**Crystals of three elements, Debye temperature and elastic constant C11**

Here are 21 crystals of three elements. Their Debye temperature and elastic constant C11 were calculated with EAM in LAMMPS.

```
crystal            elastic Debye temperature (K)  C11 (GPa)
NiAgPt2 (R-3m)                            252.29     320.87
AlCu3Ag (R3m)                             262.55     157.00
Fe3CoPt2 (P3m1)                           263.06     237.97
FeCoPt2 (I-4m2)                           270.53     284.62
FeCoPt (P3m1)                             270.95     282.43
FeCo3Pt2 (P3m1)                           284.86     268.32
Ni4PdPt2 (R3m)                            292.24     255.67
Fe3Pd3Pt2 (P-4m2)                         294.73     262.60
Ni2PdPt (P4mm)                            295.08     286.65
CoNi4Pd5 (P-6m2)                          303.09     238.17
TiAlCu2 (P4/mmm)                          309.85     130.14
Co5CuAg2 (P3m1)                           313.20     210.18
CoCuPd (P-3m1)                            313.66     238.17
TaCo6Mo (P4/mmm)                          329.79     216.42
FeCo2Pd2 (R3m)                            337.91     273.00
FeNi2Pd (R3m)                             340.02     239.82
Al2Co2Cu (R-3m)                           352.57     139.41
Co10NiAg (P3m1)                           375.88     242.46
FeCo2Ni (P-6m2)                           383.22     247.28
FeCo4Ni (P3m1)                            390.19     248.63
CoNi2Cu2 (R3m)                            420.87     269.11
```

CoNi2Cu2 tops the table in Debye temperature with 420.87 K, while NiAgPt2 sits at the bottom with 252.29 K. There is no clear relation between the Debye temperature and the elastic constant C11 in this table.

For the 8 entries that contain platinum, the Debye temperature averages 277.97 K. The remaining ones average 340.98 K. TiAlCu2 and Co5CuAg2 have nearly the same Debye temperature (309.85 K, 313.20 K) but clearly different elastic constant C11: 130.14 GPa vs 210.18 GPa.